Calculated formation energy, lattice parameter a and density for crystals of space group Pnnm that contain sulfur

Calculations with PBE in VASP gave the formation energy, lattice parameter a and density of the 6 crystals of space group Pnnm that contain sulfur listed here.

```
crystal	formation energy (eV/atom)	a (Å)	density (g/cm³)
La4S3N2	-1.95	6.798	5.225
FeS2	-0.52	4.437	4.895
InS	-0.50	4.884	4.671
CuS2	-0.10	4.719	4.226
Mg3B2S6	-0.93	5.648	2.333
Mg3Al2S6	-1.26	6.088	2.322
```

A larger lattice parameter a generally went together with a lower formation energy. Against this tendency, the formation energy of InS (−0.50 eV/atom) was higher than that of FeS2 (−0.52 eV/atom), even though its lattice parameter a was larger (4.884 Å against 4.437 Å).